Table of minimum direct gap and electron affinity: films with (010) faces

Using SIESTA, the minimum direct gap and electron affinity of 8 films with (010) faces were calculated with RPBE. The results are set out in the table below. Before these calculations, the structures were relaxed with PBE.

```
crystal          crystal structure    film  minimum direct gap (eV)  electron affinity (eV)
ScAl3Ga2N6(010)               C2/m   8.9 Å                    0.294                    4.45
YSc2N3(010)                   C2/m   9.9 Å                    0.975                    1.71
GeSnN2(010)                   Ima2  11.7 Å                    1.129                    3.58
SiGeN2O(010)                    Cm   7.5 Å                    1.562                    4.67
Ge2N2O(010)                 Cmc2_1   8.8 Å                    1.637                    4.73
NbVO5(010)                      Cm   7.5 Å                    2.070                    4.81
ZrO2(010)                   P2_1/c  10.5 Å                    2.285                    0.97
Na3ScCl6(010)               P2_1/c   7.2 Å                    3.552                    3.08
```

The minimum direct gap and the electron affinity of these crystals do not appear to be related in any clear way. If we separate the 5 crystals that contain nitrogen from the rest, we find a mean minimum direct gap of 1.119 eV for them and of 2.636 eV for the others. Looking down the column for minimum direct gap, we find the largest value for Na3ScCl6(010) (3.552 eV) and the smallest for ScAl3Ga2N6(010) (0.294 eV).